### Computed Debye temperature, longitudinal speed of sound, heat capacity at 300 K and formation energy for crystals of space group Fm-3m

For 9 crystals of space group Fm-3m, the Debye temperature, longitudinal speed of sound, heat capacity at 300 K and formation energy given below were calculated with PET-OMAD-S in UPET.

\begin{tabular}{lrrrr}
\hline
crystal & elastic Debye temperature (K) & longitudinal speed of sound (km/s) & isobaric heat capacity at 300 K (J/(K·mol of atoms)) & formation energy (eV/atom) \\
\hline
Nb3V & 194.2 & 4.5 & 24.19 & 0.05 \\
WMo3 & 375.5 & 5.6 & 23.54 & 0.00 \\
Nb3Mo & 262.0 & 4.9 & 23.96 & -0.05 \\
Ta3Mo & 195.6 & 3.9 & 24.39 & -0.06 \\
NbMo3 & 380.9 & 5.8 & 23.35 & -0.08 \\
V3Mo & 257.4 & 5.4 & 23.37 & -0.08 \\
Pd6SnPb & 282.2 & 4.3 & 24.98 & -0.42 \\
Sc6InSnB2 & 446.0 & 6.0 & 22.29 & -0.54 \\
TiTaRh6 & 461.9 & 5.9 & 23.90 & -0.64 \\
\hline
\end{tabular}

Among these crystals, the heat capacity at 300 K is highest for Pd6SnPb (24.98 J/(K·mol of atoms)) and lowest for Sc6InSnB2 (22.29 J/(K·mol of atoms)). The longitudinal speed of sound broadly decreases as the heat capacity at 300 K increases across the table. The trend does not hold for TiTaRh6 relative to V3Mo. The heat capacity at 300 K is higher for TiTaRh6 (23.90 J/(K·mol of atoms)) than for V3Mo (23.37 J/(K·mol of atoms)), while the longitudinal speed of sound is higher for TiTaRh6 (5.9 km/s) than for V3Mo (5.4 km/s). In the series V3Mo 23.37 J/(K·mol of atoms), Nb3Mo 23.96 J/(K·mol of atoms), Ta3Mo 24.39 J/(K·mol of atoms), where a single element descends one group of the periodic table, the heat capacity at 300 K grows at each step.